Comparing Debye temperature, volume per atom and Poisson's ratio across crystals that contain hydrogen

For this part of the report we calculated the Debye temperature, volume per atom and Poisson's ratio of 13 crystals that contain hydrogen using LDA in Quantum ESPRESSO, and the results are collected in the table.

```
crystal	elastic Debye temperature (K)	volume per atom (Å³)	Poisson's ratio
BeH2 (rutile)	1482.3	5.4	0.189
VH2 (fluorite)	823.4	5.9	0.287
LiH (rock salt)	1237.5	7.5	0.070
NbH2 (fluorite)	589.2	7.6	0.317
HfH2 (I4/mmm)	294.0	8.3	0.393
ZrH2 (I4/mmm)	401.8	8.8	0.388
MgH2 (rutile)	735.2	9.7	0.244
LiPbH3 (cubic perovskite)	267.6	10.0	0.316
LiSrH3 (cubic perovskite)	621.8	10.1	0.104
BaLiH3 (cubic perovskite)	476.1	11.9	0.123
LaH2 (fluorite)	335.7	14.3	0.298
Li4H3I (Pm-3m)	411.6	14.9	0.205
Li4HI3 (Pm-3m)	252.5	22.1	0.217
```

When we compare the volume per atom with the Debye temperature, we see that a larger volume per atom usually comes with a lower Debye temperature. This does not hold for LiSrH3 and HfH2, though: the volume per atom of LiSrH3 is larger (10.1 Å³ compared with 8.3 Å³), yet its Debye temperature is higher than that of HfH2 (621.8 K compared with 294.0 K).